## Calculated values of substitution energy and change in volume per atom for chlorine-doped crystals

We calculated the substitution energy and change in volume per atom of 14 chlorine-doped crystals with PBE as implemented in the unnamed plane-wave code, and the values are collected in the table.

| crystal | crystal structure | defect | substitution energy (eV) | change in volume (%) |
|---|---|---|---|---|
| GaIn3O6 | R3 | Cl-doped, cell of 40 atoms | 3.16 | 4.0 |
| CdHgTeSe | R3m | Cl-doped, cell of 28 atoms | 0.03 | 2.3 |
| Mg4ZnO5 | R-3m | Cl-doped, cell of 40 atoms | 5.33 | 5.0 |
| YTaO4 | P2/c | Cl-doped, cell of 24 atoms | 5.16 | 9.6 |
| TaWO4 | P-42_1m | Cl-doped, cell of 24 atoms | 3.45 | 3.8 |
| Be3CuO4 | Amm2 | Cl-doped, cell of 32 atoms | 1.81 | 5.2 |
| Pb3TeS2 | P-3m1 | Cl-doped, cell of 24 atoms | -0.61 | -0.8 |
| KNbO3 | P4mm | Cl-doped, cell of 40 atoms | 2.39 | 7.9 |
| Zr2SnC | P6_3/mmc | Cl-doped, cell of 32 atoms | 1.65 | 1.6 |
| ZnSiO3 | C2/m | Cl-doped, cell of 30 atoms | 4.38 | 5.1 |
| ZrHfAl4C5 | R3m | Cl-doped, cell of 33 atoms | -0.52 | 3.0 |
| Mg4Zn3O7 | C2/m | Cl-doped, cell of 42 atoms | 4.64 | 5.2 |
| Ba2SrZr2SnO9 | Cmmm | Cl-doped, cell of 30 atoms | 3.84 | 8.2 |
| HfTiSbP | P6_3mc | Cl-doped, cell of 32 atoms | 2.03 | 0.3 |

A tendency was seen for the change in volume per atom to be larger in crystals with a higher substitution energy. The trend was broken by Cl-doped Mg4ZnO5 and Cl-doped KNbO3: although the substitution energy was higher for Cl-doped Mg4ZnO5 (5.33 eV) than for Cl-doped KNbO3 (2.39 eV), the change in volume per atom of Cl-doped Mg4ZnO5 was smaller, at 5.0 % against 7.9 %.

Another exception concerned Cl-doped TaWO4 and Cl-doped Be3CuO4. The substitution energy of Cl-doped TaWO4, 3.45 eV, was higher than the 1.81 eV of Cl-doped Be3CuO4, whereas its change in volume per atom, 3.8 %, was smaller than the 5.2 % found for Cl-doped Be3CuO4. The 9 crystals that contain oxygen had a mean change in volume per atom of 6.0 %, compared with 1.3 % for the remainder. Among these crystals, the change in volume per atom reached its maximum of 9.6 % for Cl-doped YTaO4 and its minimum of -0.8 % for Cl-doped Pb3TeS2.